## The Debye temperature, elastic constant C13 and mean nearest-neighbour distance of crystals that contain zinc

Calculations with SevenNet-l3i5 in SevenNet 0.13.0 provide the Debye temperature, elastic constant C13 and mean nearest-neighbour distance of the 11 crystals that contain zinc gathered in the table below. It should be kept in mind that such calculations say nothing about whether every one of these crystals can be made. Some exist only on paper.

<table>
<tr><th>crystal</th><th>elastic Debye temperature (K)</th><th>C13 (GPa)</th><th>mean nearest-neighbour distance (Å)</th></tr>
<tr><td>ZnGeH6 (R-3)</td><td>332</td><td>19</td><td>1.675</td></tr>
<tr><td>MgZn2SiO5 (P4/nmm)</td><td>520</td><td>126</td><td>1.820</td></tr>
<tr><td>Zn2GeSnO6 (R3)</td><td>529</td><td>111</td><td>1.968</td></tr>
<tr><td>MgZnGeSnO6 (R3)</td><td>477</td><td>62</td><td>1.971</td></tr>
<tr><td>Mn2ZnCdO4 (P4/mmm)</td><td>398</td><td>128</td><td>2.268</td></tr>
<tr><td>Zn2SiGeP4 (I-4)</td><td>367</td><td>57</td><td>2.303</td></tr>
<tr><td>Zn3Cd2Se2S3 (R3m)</td><td>230</td><td>39</td><td>2.438</td></tr>
<tr><td>Zn3CdSe2S2 (P3m1)</td><td>241</td><td>39</td><td>2.444</td></tr>
<tr><td>Zn2PCl (P-6m2)</td><td>225</td><td>41</td><td>2.454</td></tr>
<tr><td>Zn4TeSe3 (P3m1)</td><td>216</td><td>33</td><td>2.510</td></tr>
<tr><td>Zn6Te4SeS (P3)</td><td>212</td><td>29</td><td>2.518</td></tr>
</table>

The Debye temperature and the mean nearest-neighbour distance tend to run in opposite directions: where the Debye temperature is higher, the mean nearest-neighbour distance is mostly smaller. A departure from this tendency is seen for MgZnGeSnO6 and ZnGeH6. Of the two, MgZnGeSnO6 has the higher Debye temperature, 477 K compared with 332 K, whereas its mean nearest-neighbour distance, 1.971 Å, is larger than the 1.675 Å of ZnGeH6. The Debye temperatures range from 212 K for Zn6Te4SeS up to 529 K for Zn2GeSnO6.